# Calculated density and band gap of crystals that contain oxygen

The values of density and band gap in this table are calculated, not measured. They come from LDA runs in SIESTA for 12 crystals that contain oxygen. The mean atomic mass is given for reference. It follows from the formula alone. The calculations say nothing about whether these crystals can be made. Some have only been computed.

| crystal | density (g/cm³) | mean atomic mass (u) | band gap (eV) |
|---|---|---|---|
| GeO2 (Fd-3m) | 2.8 | 34.88 | 2.48 |
| CaMgC2O6 (R-3) | 3.0 | 18.44 | 4.93 |
| Mg2ZnCdO4 (Pm) | 4.8 | 36.30 | 1.48 |
| MgZnO2 (C2/m) | 5.5 | 30.42 | 2.41 |
| Zn3CdO4 (Pm) | 6.2 | 46.57 | 0.44 |
| Co3O4 (Fd-3m) | 6.5 | 34.40 | 0.00 |
| BaSnO2 (P4mm) | 6.9 | 72.01 | 0.51 |
| GaInO3 (R-3) | 7.0 | 46.51 | 1.73 |
| ZrHf2TiO8 (Imm2) | 7.4 | 52.01 | 2.57 |
| Sr2HfRuO6 (I4/m) | 7.4 | 55.08 | 0.00 |
| NbRhIr2O8 (Imm2) | 9.2 | 59.02 | 0.00 |
| ZrHf3O8 (P-42m) | 9.8 | 62.89 | 4.21 |

ZrHf3O8 has the highest density in the table, at 9.8 g/cm³. GeO2 has the lowest, at 2.8 g/cm³. A higher density usually goes with a higher mean atomic mass here. This is a tendency, not a strict rule. ZrHf2TiO8 and BaSnO2 do not fit the tendency. The density is 7.4 g/cm³ for ZrHf2TiO8 and 6.9 g/cm³ for BaSnO2. The mean atomic mass is 52.01 u for ZrHf2TiO8 and 72.01 u for BaSnO2, so the mean atomic mass of ZrHf2TiO8 is lower. Density is mean atomic mass over volume per atom. For BaSnO2, the heavier atoms are outweighed by the space they occupy. Its volume per atom is 17.218 Å³, against 11.695 Å³ for ZrHf2TiO8. This makes BaSnO2 the less dense crystal. Split the table into the 3 crystals that contain magnesium and the rest. The mean density is 4.4 g/cm³ for the first group and 7.0 g/cm³ for the second.